Calculated formation energy, density and minimum optical phonon frequency of crystals of space group P3m1

For 13 crystals of space group P3m1 I calculated the formation energy, density and minimum optical phonon frequency with r2SCAN, running the calculations in VASP. The table lists the results. The mean atomic mass follows from the chemical formula alone, so it is not a computed result.

| crystal | mean atomic mass (u) | formation energy (eV/atom) | density (g/cm³) | min. optical phonon at Γ (cm⁻¹) |
|---|---|---|---|---|
| NbGe2B | 62.24 | 0.2191 | 6.020 | 133 |
| Ga2SbN | 68.80 | -0.1016 | 6.039 | 60 |
| Ga2SbAs3 | 81.00 | -0.1228 | 5.064 | 18 |
| Hg3SeS2 | 124.14 | -0.2036 | 7.547 | 18 |
| Hg4Se3S | 133.92 | -0.2200 | 7.715 | 18 |
| In2SbP | 95.59 | -0.2378 | 5.251 | 40 |
| Ga2InSbAs2 | 87.64 | -0.2742 | 5.435 | 36 |
| In2SbAs | 106.58 | -0.2841 | 5.562 | 35 |
| Ga2SbAs | 84.03 | -0.2915 | 5.407 | 47 |
| MgSnN2 | 42.76 | -0.4148 | 5.060 | 134 |
| MgCdTe2 | 97.98 | -0.8080 | 4.709 | 35 |
| MgHgSe2 | 95.71 | -0.8440 | 5.697 | 34 |
| LaLuO3 | 72.38 | -3.7410 | 8.341 | 104 |

Most crystals with a higher mean atomic mass come out with a lower minimum optical phonon frequency. Compare In2SbAs with Ga2SbAs3. With 106.58 u against 81.00 u, In2SbAs has a higher mean atomic mass, yet its minimum optical phonon frequency of 35 cm⁻¹ is higher than the 18 cm⁻¹ of Ga2SbAs3.